The maximum atomic spin moment and maximum gap near the Fermi level shown below for 9 point defects in crystals that contain oxygen were calculated with LDA, with every run done in VASP 6.6.1. The atomic positions and cell shapes had already been relaxed with r2SCAN, not with the method used for these calculations.

| crystal | crystal structure | defect | max. spin moment of an atom (μB) | max. gap near the Fermi level (eV) |
|---|---|---|---|---|
| Mg2GeO4 | spinel | Bi-doped, cell of 56 atoms | 0.15 | 1.764 |
| InGaZnO4 | R3m | Na-doped, cell of 49 atoms | 0.14 | 1.504 |
| YVO4 | I4_1/a | Ti-doped, cell of 24 atoms | 0.14 | 2.598 |
| TaInO4 | P2/c | Ir-doped, cell of 24 atoms | 1.02 | 1.603 |
| ZnAlInO4 | Imma | Cd-doped, cell of 28 atoms | 0.13 | 1.722 |
| ZnCO3 | R-3c | C vacancy, cell of 39 atoms | 0.93 | 2.286 |
| HfSiO4 | I4_1/amd | Zn-doped, cell of 48 atoms | 0.27 | 4.930 |
| HfO2 | P2_1/c | Na-doped, cell of 24 atoms | 0.59 | 3.747 |
| CdCO3 | R-3c | 12.5% B | 0.16 | 2.522 |

No clear relation between maximum gap near the Fermi level and maximum atomic spin moment shows up in this table. The maximum atomic spin moment ranges from 0.13 μB for Cd-doped ZnAlInO4 to 1.02 μB for Ir-doped TaInO4.